This table reports calculated volume per atom and transverse speed of sound for 11 crystals that contain lead. All values come from r2SCAN calculations performed in VASP 6.6.1.

| crystal | volume per atom (Å³) | transverse speed of sound (km/s) |
|---|---|---|
| HgPbTe2 (P4/mmm) | 31.8 | 1.3 |
| HgPb3Te4 (Pm-3m) | 33.4 | 1.6 |
| CsPbCl3 (cubic perovskite) | 36.1 | 1.6 |
| CdPb2Se3 (P-3m1) | 27.2 | 1.7 |
| SnPbO3 (R-3) | 17.2 | 1.8 |
| Pb2TeS (P4/mmm) | 31.1 | 1.9 |
| Pb4SeS3 (Pmmm) | 27.4 | 2.0 |
| MgSnPbSe3 (P3m1) | 25.8 | 2.2 |
| BaPbO3 (Imma) | 15.9 | 2.3 |
| Si3Pb (Fmm2) | 25.7 | 2.7 |
| SrPbO3 (cubic perovskite) | 15.2 | 3.0 |

In the majority of cases, the crystals of larger volume per atom are those of lower transverse speed of sound. One departure from the trend concerns Pb2TeS and CdPb2Se3. With 31.1 Å³ against 27.2 Å³, Pb2TeS has the larger volume per atom, but its transverse speed of sound (1.9 km/s) is higher than that of CdPb2Se3 (1.7 km/s). A further exception concerns Pb4SeS3 and SnPbO3: Pb4SeS3 has the larger volume per atom (27.4 Å³ against 17.2 Å³), yet its transverse speed of sound is higher than that of SnPbO3 (2.0 km/s against 1.8 km/s). The 3 crystals that contain oxygen have a mean volume per atom of 16.1 Å³, compared with 29.8 Å³ for the remaining ones.